# Computed reflectance at 589 nm and refractive index at 589 nm with excitons of selected crystals that contain oxygen

This table holds calculated reflectance at 589 nm and refractive index at 589 nm with excitons for 7 crystals that contain oxygen. The calculations were done in VASP 6.6.1 at the HSE06+BSE level. We took the crystal structures from an earlier relaxation with r2SCAN. The mean atomic mass column needs no calculation, since it follows from the formula alone.

| crystal | structure | reflectance at 589 nm (%) | refractive index at 589 nm, with excitons | mean atomic mass (u) |
|---|---|---|---|---|
| ZnSiO3 | R3c | 10 | 1.9 | 28.29 |
| LaAlO3 | R-3c | 13 | 2.2 | 42.78 |
| Ba2TaBiO6 | R-3 | 18 | 2.5 | 76.06 |
| ZnGeO3 | R3c | 12 | 2.1 | 37.20 |
| Zr3HfO8 | I-42m | 16 | 2.3 | 48.35 |
| TaNbIn2O8 | P2 | 15 | 2.3 | 52.62 |
| ZnGeO3 | R-3 | 11 | 2.0 | 37.20 |

The reflectance at 589 nm ranges from 10 % for ZnSiO3 to 18 % for Ba2TaBiO6. On the whole, a higher refractive index at 589 nm with excitons goes together with a higher reflectance at 589 nm in this table. The 3 crystals that contain zinc have a mean reflectance at 589 nm of 11 %. For the others, the mean is 16 %.